# Calculated distance to the site's neighbours, maximum atomic spin moment and change in volume per atom of point defects in crystals that contain ruthenium

Below you will find 7 point defects in crystals that contain ruthenium, together with their distance to the site's neighbours, maximum atomic spin moment and change in volume per atom. These numbers were calculated using VASP and PBEsol.

```
crystal	crystal structure	defect	mean distance to neighbours (Å)	max. spin moment of an atom (μB)	change in volume (%)
IrRu	WC type	5.56% Fe	2.6762	2.349	-0.37
CoNiRu2	Pmmm	25% Fe	2.5302	2.315	-2.65
ScZrNi3Ru3	P-4m2	16.7% Fe	2.6715	1.874	-1.11
RhRu7	P-6m2	3.57% Mn	2.6446	1.482	-0.49
Al2CuRu	Cmme	Co-doped, cell of 32 atoms	2.6438	1.033	-0.28
Y2CoRu3	R-3m	25% Hf	3.0385	0.557	-2.36
Co3RuSi4	R3	6.25% Al	2.6046	0.308	0.55
```

Of the crystals in the table, Y2CoRu3 with 25% Hf has the largest distance to the site's neighbours, at 3.0385 Å, and CoNiRu2 with 25% Fe has the smallest, at 2.5302 Å. If you compare the distance to the site's neighbours with the change in volume per atom, you will not find any clear pattern here.